# Crystals that contain oxygen: density, mean nearest-neighbour distance and band gap

In this example, 13 crystals that contain oxygen are compared. Their density, mean nearest-neighbour distance and band gap were calculated with PBEsol, using GPAW 26.7.0. The column of mean atomic mass was not produced by the calculations. It is simply worked out from the formula.

| crystal | structure | mean atomic mass (u) | density (g/cm³) | mean nearest-neighbour distance (Å) | band gap (eV) |
|---|---|---|---|---|---|
| CsKAg2O2 | Immm | 70.0 | 4.797 | 2.29 | 1.525 |
| KYPb2O6 | I-42m | 63.8 | 7.479 | 2.24 | 0.000 |
| BaZrHfPbO6 | I-4 | 71.0 | 8.320 | 2.21 | 3.276 |
| BaTi2SnO6 | P4/mmm | 44.8 | 6.062 | 2.13 | 0.938 |
| LaAgO2 | R-3m | 69.7 | 6.096 | 2.12 | 2.956 |
| NaTi2BiO6 | I-42m | 42.4 | 6.213 | 2.05 | 2.180 |
| MgZn3Cd4O8 | P1 | 49.9 | 6.025 | 2.02 | 0.198 |
| CaTi4O8 | R-3m | 27.7 | 3.589 | 2.02 | 0.000 |
| ZnGeO2 | Cmc2_1 | 42.5 | 6.120 | 1.91 | 1.219 |
| LaFeAs2O6 | R3m | 44.1 | 4.366 | 1.88 | 1.034 |
| WSi2GeO8 | Pmmm | 36.7 | 6.583 | 1.83 | 0.000 |
| NbCrSe2O10 | P4 | 33.1 | 4.523 | 1.71 | 0.000 |
| AlPO4 | P3_221 | 20.3 | 2.563 | 1.58 | 5.603 |

- A larger mean nearest-neighbour distance mostly goes with a higher mean atomic mass in this table, but not in every case.
- The trend does not hold everywhere. Compared with LaFeAs2O6, CaTi4O8 has a larger mean nearest-neighbour distance (2.02 Å against 1.88 Å), but its mean atomic mass is lower (27.7 u against 44.1 u).
- Of all crystals in the table, CsKAg2O2 has the largest mean nearest-neighbour distance, 2.29 Å, while AlPO4 has the smallest mean nearest-neighbour distance, 1.58 Å.

With PBEsol, band gaps usually come out smaller than those found by measurement. It should be kept in mind that such calculations cannot tell whether every crystal listed here can actually be made. Some are known only from calculations.